**Comparing effective electron mass, effective hole mass and band gap in sheets that contain tellurium**

Here we have 6 sheets that contain tellurium, and for each one the table lists the effective electron mass, effective hole mass and band gap, all calculated with PBEsol in FLEUR MaX-R8.1. These calculations start from structures relaxed earlier with another method, namely r2SCAN.

```
crystal	electron mass (mₑ)	hole mass (mₑ)	band gap (eV)
BaBi2Te4	0.11	0.54	1.047
GaInTe2	0.12	2.66	1.278
Ga2TeSe	0.15	0.19	1.235
In2TeSe	0.17	0.22	1.121
Al2TeSe	0.40	0.24	1.607
BaIn2Te4	0.31	0.35	0.585
```

If we look down the band gap column, Al2TeSe has the largest band gap, 1.607 eV, while BaIn2Te4 has the smallest band gap, 0.585 eV. There is no obvious connection in this table between the band gap of a crystal and its effective electron mass. Averaging the band gap over the 3 crystals that contain selenium gives 1.321 eV. Over the others it gives 0.970 eV.